**Crystals of space group P-3m1 compared by degree of spin polarisation near the Fermi level and maximum atomic spin moment**

We calculate the degree of spin polarisation near the Fermi level and maximum atomic spin moment of 6 crystals of space group P-3m1. We use LAK and run the calculations in VASP 6.6.1. The table below shows the results. The geometries are those relaxed with r2SCAN, not with the method used for the values. The column of mean atomic mass needs no calculation. The formula determines it.

<table>
<tr><th>crystal</th><th>mean atomic mass (u)</th><th>degree of spin polarisation (%)</th><th>max. spin moment of an atom (μB)</th></tr>
<tr><td>K2IrF6</td><td>42.71</td><td>100.00</td><td>0.7</td></tr>
<tr><td>Cr3NiAs4</td><td>64.30</td><td>73.32</td><td>3.3</td></tr>
<tr><td>Co5Pd</td><td>66.85</td><td>64.82</td><td>2.0</td></tr>
<tr><td>Cr3NiSb4</td><td>87.72</td><td>64.11</td><td>3.5</td></tr>
<tr><td>Cr3NiBi4</td><td>131.33</td><td>54.49</td><td>3.7</td></tr>
<tr><td>Cr3NiPb4</td><td>130.44</td><td>10.29</td><td>3.8</td></tr>
</table>

Cr3NiPb4 shows the lowest degree of spin polarisation near the Fermi level, 10.29 %. K2IrF6 shows the highest, 100.00 %. As a rule, a higher mean atomic mass comes with a lower degree of spin polarisation near the Fermi level. The rule is a tendency, not a law.

An exception is Cr3NiBi4 against Cr3NiPb4. Its mean atomic mass is higher (131.33 u against 130.44 u), yet its degree of spin polarisation near the Fermi level is higher (54.49 % against 10.29 %). The mean atomic mass of Cr3NiBi4 is 131.33 u. The mean atomic mass of Cr3NiPb4 is 130.44 u, nearly the same. Yet the degree of spin polarisation near the Fermi level is 54.49 % for Cr3NiBi4 and 10.29 % for Cr3NiPb4.